Here 19 crystals of space group P4/mmm appear with their elastic constant C13, mean nearest-neighbour distance and elastic constant C11, each computed with PET-MAD-S 1.6 using UPET.

| crystal | C13 (GPa) | mean nearest-neighbour distance (Å) | C11 (GPa) |
|---|---|---|---|
| In2BrF | 8.9 | 3.10 | 28.8 |
| CsSnI2Br | 6.8 | 3.26 | 39.3 |
| CsRbF2 | 11.6 | 2.92 | 42.8 |
| SrLi4Se2Br2 | 15.6 | 2.63 | 46.2 |
| Cs2AgAsCl6 | 13.1 | 2.73 | 60.6 |
| ScAs2S4I | 32.8 | 2.54 | 81.5 |
| GaBi | 40.0 | 3.29 | 84.4 |
| BaAl4Si3 | 33.0 | 2.67 | 85.3 |
| GeSnSeS | 15.1 | 2.86 | 92.8 |
| MgZr2Ti | 56.8 | 3.05 | 110.5 |
| Cs2NaBiF6 | 15.3 | 2.40 | 111.0 |
| K2CaZnF6 | 31.4 | 2.22 | 123.5 |
| InAu2Pd | 103.0 | 2.85 | 140.3 |
| WTeS6 | 10.0 | 2.36 | 181.1 |
| TiTaAl2 | 101.4 | 2.82 | 238.0 |
| TiTaRu2 | 121.0 | 2.70 | 252.1 |
| TaNbS2F4 | 18.2 | 2.11 | 254.1 |
| TaNbCN | 83.5 | 2.22 | 384.9 |
| Ta3NbC4 | 73.3 | 2.23 | 417.0 |

The elastic constant C11 peaks at 417.0 GPa for Ta3NbC4 and bottoms out at 28.8 GPa for In2BrF. A higher elastic constant C11 tends to go with a higher elastic constant C13. WTeS6 and ScAs2S4I go against this tendency: WTeS6 has the higher elastic constant C11 (181.1 GPa against 81.5 GPa), yet its elastic constant C13 is lower (10.0 GPa against 32.8 GPa). TiTaRu2 and TaNbS2F4 match closely in elastic constant C11, 252.1 GPa against 254.1 GPa, but not in elastic constant C13, 121.0 GPa against 18.2 GPa. The 3 crystals that contain niobium have a mean elastic constant C11 of 352.0 GPa, the others one of 107.4 GPa.